Using SIESTA 5.4.2 with LDA, the ionisation energy and band gap were calculated for 9 films with (001) faces, and the table below gives the values. Structural relaxation had already been done with PBEsol, and the calculations use those structures.

| crystal | crystal structure | film | ionisation energy (eV) | band gap (eV) |
|---|---|---|---|---|
| MgZnO2(001) | I4_1/amd | 8.5 Å | 4.873 | 1.61 |
| SiGeO4(001) | P-42_1m | 5.6 Å | 8.202 | 2.78 |
| SiO2(001) | P4_12_12 | 5.3 Å | 8.134 | 3.40 |
| BiS2(001) | C2/m | 4.4 Å | 5.553 | 1.34 |
| MgSiO3(001) | C2/m | 22.1 Å | 6.273 | 2.72 |
| MgGeO3(001) | C2/m | 18.7 Å | 6.564 | 2.37 |
| Al2Ga2GeO8(001) | C2/m | 22.9 Å | 7.017 | 1.37 |
| Ta3N5(001) | Cmcm | 5.1 Å | 5.271 | 0.64 |
| AlPO4(001) | P2_1 | 13.4 Å | 8.055 | 4.58 |

With 4.58 eV, AlPO4(001) shows the largest band gap of the set, whereas Ta3N5(001), at 0.64 eV, shows the smallest band gap. A tendency can be seen for the ionisation energy to be higher in crystals whose band gap is larger. An exception to the tendency is found in MgZnO2(001) and BiS2(001), where the band gap is larger for MgZnO2(001) (1.61 eV versus 1.34 eV) while the ionisation energy of MgZnO2(001) is lower (4.873 eV versus 5.553 eV).